### Crystals that contain arsenic compared by longitudinal speed of sound, density and Debye temperature

For 7 crystals that contain arsenic, we calculated the longitudinal speed of sound, density and Debye temperature with MACE-MPA-0 in MACE 0.3.16, and the results are listed in the table.

| crystal | structure | longitudinal speed of sound (km/s) | density (g/cm³) | elastic Debye temperature (K) |
|---|---|---|---|---|
| Rb4ZnAsP | R3m | 2.7 | 3.009 | 130.43 |
| Ni2As | P-62m | 4.6 | 8.425 | 211.44 |
| TiGe3As4O2 | P1 | 3.2 | 4.228 | 215.78 |
| SrTaNiAs2 | I-4m2 | 3.7 | 7.428 | 215.82 |
| In2AsP | P3m1 | 4.3 | 4.960 | 245.54 |
| Al2In3As5 | Imm2 | 4.5 | 4.766 | 256.69 |
| Ta2Nb3As5 | C2/m | 4.7 | 9.066 | 292.86 |

The highest density in the table belongs to Ta2Nb3As5, at 9.066 g/cm³, and the lowest to Rb4ZnAsP, at 3.009 g/cm³. You will see that density and longitudinal speed of sound tend to rise together: where the density is higher, the longitudinal speed of sound is mostly higher as well. SrTaNiAs2 and Al2In3As5 run against this: SrTaNiAs2 has the higher density (7.428 g/cm³ against 4.766 g/cm³), yet its longitudinal speed of sound is lower (3.7 km/s against 4.5 km/s).